Values of formation energy and net spin moment per atom in a set of crystals that contain chromium

Below are PBE values of formation energy and net spin moment per atom for 9 crystals that contain chromium, all calculated with VASP 6.6.1.

| crystal | structure | formation energy (eV/atom) | net moment per atom (μB) |
|---|---|---|---|
| YCrFe11 | Imm2 | -0.020 | 1.5 |
| V3CrP3 | C2/m | -0.760 | 0.0 |
| Cr3Fe3C | Fd-3m | 0.065 | 0.2 |
| Ca5Cr2Sb6 | Pbam | -0.569 | 0.0 |
| CaCr2Ge2 | Fddd | -0.056 | 0.0 |
| CrSb2 | Pnn2 | 0.047 | 0.0 |
| Zr2Cr2Fe2Si5 | Ibam | -0.546 | 0.0 |
| Cr3SnO8 | Pmmm | -1.771 | 0.5 |
| Cr2Cu9Sb3 | Pm | 0.140 | 0.0 |

Of all entries, Cr2Cu9Sb3 has the highest formation energy, at 0.140 eV/atom, and Cr3SnO8 the lowest formation energy, at -1.771 eV/atom. The table shows no clear relation between net spin moment per atom and formation energy.